Calculations with LDA in SIESTA gave the mean nearest-neighbour distance and density of 12 crystals of space group Imm2 that contain oxygen. The table below shows the results. The mean atomic mass was not computed in the calculations. It is derived from the formula.

| crystal | mean atomic mass (u) | mean nearest-neighbour distance (Å) | density (g/cm³) |
|---|---|---|---|
| HfIn2Cu2SnO8 | 55.9 | 2.039 | 7.469 |
| KAlRu2O6 | 36.4 | 1.905 | 5.825 |
| TiNbIr2O8 | 54.4 | 1.933 | 8.489 |
| NbVIr2O8 | 54.7 | 1.905 | 8.679 |
| Mg2Zn3O5 | 32.5 | 1.952 | 4.684 |
| ZrHf2TiO8 | 52.0 | 1.995 | 7.384 |
| MgZn2O3 | 33.8 | 1.950 | 4.895 |
| BaSrPb2O6 | 73.5 | 2.248 | 8.047 |
| Sb2CO5 | 41.9 | 1.733 | 5.563 |
| NbIr2RuO8 | 58.9 | 1.955 | 9.208 |
| MnZn2O3 | 38.9 | 1.951 | 5.575 |
| Mg2CdWO6 | 44.1 | 1.919 | 5.059 |

The table shows a tendency. The higher the mean atomic mass, the higher the density, in most cases. The tendency does not hold for Mg2CdWO6 and KAlRu2O6. The mean atomic mass of Mg2CdWO6 is higher: 44.1 u against 36.4 u. But its density is lower: 5.059 g/cm³ against 5.825 g/cm³. The lower density of Mg2CdWO6 compared with KAlRu2O6 comes from the space its atoms occupy. The volume per atom is 14.471 Å³ for Mg2CdWO6 and 10.383 Å³ for KAlRu2O6. This outweighs the heavier atoms of Mg2CdWO6. The mean density is 8.792 g/cm³ for the 3 crystals that contain iridium. It is 6.056 g/cm³ for the rest. The density of NbIr2RuO8 is 9.208 g/cm³. This is the highest value in the table. The density of Mg2Zn3O5 is the lowest, at 4.684 g/cm³.